The densities of states near the Fermi level of crystals that contain molybdenum

For this comparison I took 11 crystals that contain molybdenum and calculated their densities of states near the Fermi level with revTPSS, using VASP 6.6.1. I used crystal structures that had already been relaxed with r2SCAN. Unlike the other values, the mean atomic mass comes straight from the chemical formula.

\begin{tabular}{lrr}
\hline
crystal & DOS within 0.2 eV of the Fermi level (states/eV per atom) & mean atomic mass (u) \\
\hline
MgAlMo4 (C2/m) & 0.8 & 72.5 \\
VMoO5 (I4mm) & 0.3 & 32.4 \\
Mo2B (I4/mcm) & 0.7 & 67.6 \\
TiAl6Mo (C2/m) & 0.2 & 38.2 \\
K2HfMoO6 (P4/mmm) & 0.1 & 44.9 \\
MoN (rock salt) & 0.8 & 55.0 \\
Ti3Al2Mo (P-3m1) & 0.4 & 48.9 \\
TiAl4Mo (Amm2) & 0.6 & 42.0 \\
WMoO5 (I4mm) & 0.4 & 51.4 \\
Pt2WMo (Pm) & 0.8 & 167.5 \\
WMo3N4 (P-6m2) & 0.5 & 66.0 \\
\hline
\end{tabular}

- I see a general tendency for the mean atomic mass to be higher when the density of states near the Fermi level is higher. It is a tendency, not a law.
- The rule does not hold for TiAl4Mo compared with WMoO5. Its density of states near the Fermi level is higher (0.6 states/eV per atom versus 0.4 states/eV per atom), but its mean atomic mass is lower (42.0 u versus 51.4 u).
- Likewise, VMoO5 has a higher density of states near the Fermi level than K2HfMoO6 (0.3 states/eV per atom and 0.1 states/eV per atom), while the mean atomic mass of VMoO5, 32.4 u, is lower than the 44.9 u of K2HfMoO6.
- The 3 crystals that contain oxygen have a mean density of states near the Fermi level of 0.3 states/eV per atom, the others one of 0.6 states/eV per atom.